Below are 15 point defects in crystals that contain sulfur. For each one, the table gives distance to the site's neighbours and change in volume per atom. The values come from r2SCAN+D3(BJ) calculations in VASP 6.6.1.

| crystal | crystal structure | defect | mean distance to neighbours (Å) | change in volume (%) |
|---|---|---|---|---|
| ZrHf2Se4S2 | Cm | N-doped, cell of 27 atoms | 2.0463 | -2.304 |
| NbMoSe2S2 | P-6m2 | P-doped, cell of 24 atoms | 2.4465 | -0.054 |
| PtSnSe2S2 | P3m1 | As-doped, cell of 36 atoms | 2.4409 | -1.219 |
| Hf2Sn2Se5S3 | Pm | Bi-doped, cell of 24 atoms | 3.0868 | 2.845 |
| W3MoS8 | P-6m2 | 11.1% Ta | 2.4359 | 0.390 |
| ZrSnSe2S2 | P3m1 | In-doped, cell of 24 atoms | 2.6816 | -0.082 |
| Sn4Se5S3 | Pm | Bi-doped, cell of 24 atoms | 3.0005 | 0.856 |
| GaS | P6_3/mmc | P-doped, cell of 32 atoms | 2.2858 | -0.204 |
| Ga4TeSe2S | P3m1 | Cl-doped, cell of 32 atoms | 2.6331 | 1.241 |
| Sb2S3 | Pnma | Si-doped, cell of 40 atoms | 2.6531 | -0.780 |
| WSeS | P3m1 | P-doped, cell of 36 atoms | 2.4269 | -0.668 |
| TiMoS4 | P-6m2 | 6.25% Cl | 2.4947 | -0.471 |
| Sn2Se3S | Pc | 12.5% Sb | 2.7151 | -0.042 |
| TiS3 | P2_1/m | Bi-doped, cell of 32 atoms | 2.4977 | 2.111 |
| HfS3 | P2_1/m | Bi-doped, cell of 32 atoms | 2.9179 | 2.772 |

Bi-doped Hf2Sn2Se5S3 has the largest distance to the site's neighbours, at 3.0868 Å. N-doped ZrHf2Se4S2 has the smallest, at 2.0463 Å. There is a tendency here. A larger distance to the site's neighbours mostly means a larger change in volume per atom.

Compare Si-doped Sb2S3 with W3MoS8 with 11.1% Ta. Si-doped Sb2S3 has the larger distance to the site's neighbours: 2.6531 Å against 2.4359 Å. Its change in volume per atom is smaller, though: -0.780 % against 0.390 %. Compare TiMoS4 with 6.25% Cl and Bi-doped TiS3. The distance to the site's neighbours is almost equal (2.4947 Å, 2.4977 Å). The change in volume per atom is not (-0.471 %, 2.111 %). 5 crystals here contain tin. Their mean distance to the site's neighbours is 2.7850 Å. For the others, it is 2.4838 Å.